# Calculated shear modulus and formation energy of crystals that contain zirconium

The table lists 11 crystals that contain zirconium together with their shear modulus and formation energy. All values were calculated with SevenNet-0 in SevenNet 0.13.0.

| crystal | structure | shear modulus (GPa) | formation energy (eV/atom) |
|---|---|---|---|
| ZrO2 | P4_2/nmc | 39.33 | -3.335 |
| ZrHfTiSiO8 | P2 | 46.76 | -3.072 |
| Zr4CN | P2/c | 49.07 | -0.924 |
| ZrNbSi4 | C2/m | 49.79 | -0.578 |
| ZrTaSiC | R3m | 67.17 | -0.692 |
| ZrO2 | P4_2/mnm | 77.78 | -3.334 |
| Zr2NbO6 | P-3m1 | 84.22 | -2.970 |
| Zr2TaNbN4 | Pmm2 | 105.33 | -1.375 |
| ZrTaAlC3 | C2/m | 132.35 | -0.440 |
| ZrTaAlC3 | C2/c | 137.35 | -0.432 |
| Zr3VC4 | Pm-3m | 143.70 | -0.565 |

- For Zr3VC4 the shear modulus is 143.70 GPa, the highest value in the table. For ZrO2 (P4_2/nmc) it is 39.33 GPa, the lowest value.
- Compare any two crystals in the table. In most cases, the one with the higher shear modulus also has the higher formation energy.
- ZrO2 (P4_2/mnm) and Zr4CN run against this tendency. Although ZrO2 (P4_2/mnm) has the higher shear modulus (77.78 GPa, compared with 49.07 GPa for Zr4CN), its formation energy of -3.334 eV/atom is lower than the -0.924 eV/atom of Zr4CN.
- The mean shear modulus depends on the group. It is 54.57 GPa for the 3 crystals that contain silicon. It is 96.14 GPa for those that do not.

A calculation like this cannot settle whether a crystal can be made. Several of the crystals here exist only on paper.